**A table of crystals that contain tin with their density and formation energy**

Calculations with SCAN in VASP give the density and formation energy for the 8 crystals that contain tin in the table below. The mean atomic mass is not a result of the calculations. It follows directly from the formula of each crystal.

| crystal | structure | density (g/cm³) | formation energy (eV/atom) | mean atomic mass (u) |
|---|---|---|---|---|
| Si3Sn | R3m | 3.61 | 0.17 | 50.74 |
| Y2MgAu2Sn | P3m1 | 8.60 | -0.93 | 119.13 |
| Ge5SnPb4 | Imm2 | 6.98 | 0.18 | 131.07 |
| Si6GeSn | P-42m | 3.40 | 0.10 | 44.98 |
| Si3GeSnPb3 | Cm | 6.34 | 0.31 | 112.15 |
| Ti4InSnC2 | P-6m2 | 6.29 | -0.85 | 56.13 |
| Ge5Sn3 | Cm | 5.46 | 0.12 | 89.91 |
| Si3GeSn2 | Imm2 | 4.39 | 0.14 | 65.72 |

The density is highest for Y2MgAu2Sn, at 8.60 g/cm³, and lowest for Si6GeSn, at 3.40 g/cm³. If we compare two crystals, the one with the higher mean atomic mass will in most cases also have the higher density. One exception: Ge5SnPb4 has a higher mean atomic mass than Y2MgAu2Sn (131.07 u against 119.13 u), while its density is lower (6.98 g/cm³ against 8.60 g/cm³). The volume per atom explains the result. For Ge5SnPb4 it is 31.17 Å³, for Y2MgAu2Sn only 23.01 Å³, and this difference outweighs the heavier atoms of Ge5SnPb4, so Ge5SnPb4 is less dense. Splitting the table in two, we find a mean density of 4.43 g/cm³ for the 4 crystals that contain silicon and of 6.83 g/cm³ for the rest.